Density, formation energy, degree of spin polarisation near the Fermi level and net spin moment per atom in crystals that contain manganese, calculated values

We tabulate the density, formation energy, degree of spin polarisation near the Fermi level and net spin moment per atom for 10 crystals that contain manganese. Every entry was calculated. The method is LDA, and the program is VASP.

| crystal | structure | density (g/cm³) | formation energy (eV/atom) | degree of spin polarisation (%) | net moment per atom (μB) |
|---|---|---|---|---|---|
| Mn2AuPd | Heusler | 11.861 | 0.23 | 56.5 | 2.01 |
| MnFe3 | R-3m | 8.942 | 0.06 | 31.9 | 1.61 |
| MnZnTe2 | Pnnm | 7.632 | 0.03 | 55.8 | 0.68 |
| MnSe | rock salt | 6.740 | −0.03 | 37.3 | 1.90 |
| Mn6ZnGeC2 | P4/mmm | 7.896 | −0.07 | 18.3 | 0.70 |
| Mn6ZnAuN2 | P4/mmm | 9.799 | −0.31 | 8.0 | 0.88 |
| TaMnAlPt | F-43m | 13.526 | −0.42 | 11.4 | 0.07 |
| Mn2CrAlN | P4/mmm | 6.564 | −0.53 | 10.4 | 0.38 |
| Zr6MnTe2 | P-62m | 7.864 | −0.57 | 2.5 | 0.02 |
| La2TiMnO6 | Fm-3m | 7.174 | −3.34 | 97.3 | 0.10 |

The formation energy mostly grows with the net spin moment per atom. A few crystals may break this pattern. Compare Mn6ZnAuN2 with MnZnTe2. The net spin moment per atom is larger for Mn6ZnAuN2, at 0.88 μB against 0.68 μB. The formation energy of Mn6ZnAuN2, −0.31 eV/atom, is nevertheless lower than that of MnZnTe2, 0.03 eV/atom. The net spin moment per atom ranges from 0.02 μB to 2.01 μB. The low end is Zr6MnTe2. The high end is Mn2AuPd.